**The maximum gap near the Fermi level and maximum atomic spin moment of point defects in crystals that contain zinc**

For 7 point defects in crystals that contain zinc, we calculated the maximum gap near the Fermi level and maximum atomic spin moment with r2SCAN+D3(BJ), using the unnamed plane-wave code. The results are collected in the table below. The geometries used throughout were relaxed beforehand with r2SCAN, a different method from the one used for the properties.

```
crystal   crystal structure                            defect  max. gap near the Fermi level (eV)  max. spin moment of an atom (μB)
ZnS                  P6_3mc        Rh-doped, cell of 32 atoms                                0.63                               1.7
Mg3ZnO4               Pm-3m        Cu-doped, cell of 32 atoms                                1.73                               0.7
ZnSiO3                 Imm2         N-doped, cell of 50 atoms                                1.60                               0.6
ZnF2               P4_2/mnm  F interstitial, cell of 25 atoms                                3.23                               0.5
Mg2Zn3O5               R-3m        Ag-doped, cell of 40 atoms                                1.19                               0.4
ZnGa2S4                 I-4        Cl-doped, cell of 35 atoms                                1.88                               0.2
KZnF3      cubic perovskite       K vacancy, cell of 34 atoms                                4.80                               0.1
```

- Of all the entries, Rh-doped ZnS reaches the largest maximum atomic spin moment (1.7 μB), while the K vacancy in KZnF3 has the smallest maximum atomic spin moment (0.1 μB).
- Broadly, where the maximum atomic spin moment is larger, the maximum gap near the Fermi level is smaller.
- One exception is given by Cu-doped Mg3ZnO4 and Ag-doped Mg2Zn3O5: the maximum atomic spin moment is larger for Cu-doped Mg3ZnO4 (0.7 μB) than for Ag-doped Mg2Zn3O5 (0.4 μB), while the maximum gap near the Fermi level is larger for Cu-doped Mg3ZnO4 (1.73 eV) than for Ag-doped Mg2Zn3O5 (1.19 eV).